The table listed the mean nearest-neighbour distance, shear modulus and minimum optical phonon frequency of 14 crystals that contain indium, calculated with SevenNet-0+D3(BJ) in SevenNet.

\begin{tabular}{lrrr}
\hline
crystal & mean nearest-neighbour distance (Å) & shear modulus (GPa) & min. optical phonon at Γ (cm⁻¹) \\
\hline
AlGaInN3 (Cc) & 1.947 & 82.9 & 119.41 \\
LuIn3O6 (R3) & 2.149 & 56.2 & 113.02 \\
Sc3InO6 (Pc) & 2.087 & 75.5 & 102.54 \\
AlGaIn2O6 (R-3) & 1.969 & 77.0 & 93.18 \\
Al2InAs2P (Cm) & 2.424 & 28.4 & 73.55 \\
In2Cd3GeO8 (Cm) & 2.053 & 24.0 & 42.10 \\
GaIn4Sb3As2 (Cm) & 2.659 & 13.5 & 38.33 \\
AlGa3In2P6 (P3m1) & 2.387 & 26.5 & 34.93 \\
GaIn3Se2S2 (Pm) & 2.499 & 14.0 & 33.00 \\
Ga5InTe6 (Cm) & 2.579 & 10.0 & 30.28 \\
GaIn3TeSe3 (Cm) & 2.612 & 11.0 & 23.41 \\
Ga2In2TeSe3 (P3m1) & 2.601 & 10.9 & 15.49 \\
In2TeSe (P3m1) & 2.758 & 7.5 & 12.42 \\
In4Se3S3 (P2/m) & 2.614 & 11.4 & -71.86 \\
\hline
\end{tabular}

Crystals with a higher shear modulus tended to have a higher minimum optical phonon frequency as well. The tendency did not hold for In4Se3S3 and Ga5InTe6. With a higher shear modulus (11.4 GPa against 10.0 GPa), In4Se3S3 nevertheless had the lower minimum optical phonon frequency of the two (-71.86 cm⁻¹ against 30.28 cm⁻¹). Another exception was found for AlGaIn2O6 and LuIn3O6. Although AlGaIn2O6 had the higher shear modulus, at 77.0 GPa compared with 56.2 GPa for LuIn3O6, its minimum optical phonon frequency (93.18 cm⁻¹) was lower than that of LuIn3O6 (113.02 cm⁻¹).

Negative numbers in the phonon table denoted imaginary frequencies. Their presence meant that the structure was not stable in this form. These calculations gave no evidence on whether all the crystals can be made, and some are known only on paper.